# Crystals of three elements: calculated density and volume per atom

The table lists the density and volume per atom of 8 crystals of three elements, calculated with PBE in VASP. The mean atomic mass is not a calculated result but follows from the formula.

```
crystal,density (g/cm³),volume per atom (Å³),mean atomic mass (u)
SmBiH3 (P4/mmm),7.4,16.2,72.5
CdCuI3 (cubic perovskite),5.7,32.7,111.3
Be2SbCl (Cmmm),3.6,20.3,43.8
Na3TeF (Pm-3m),3.4,21.2,43.1
Li2TiO2 (P6/mmm),3.2,9.8,18.7
MgSi3N (P6/mmm),2.4,16.7,24.5
Al5BP6 (P3m1),2.4,19.4,27.6
NaLi3S2 (P-3m1),1.9,16.1,18.0
```

The mean atomic mass generally follows the density: a higher density mostly comes with a higher mean atomic mass. Li2TiO2 has a higher density than Al5BP6 (3.2 g/cm³ against 2.4 g/cm³), yet its mean atomic mass is lower: 18.7 u against 27.6 u.

The heavier atoms of Al5BP6 do not make it the denser crystal, because they take up more room (19.4 Å³ per atom against 9.8 Å³ for Li2TiO2). Since density is mean atomic mass over volume per atom, this difference in volume decides the comparison. The highest density in the table belongs to SmBiH3 (7.4 g/cm³), the lowest to NaLi3S2 (1.9 g/cm³).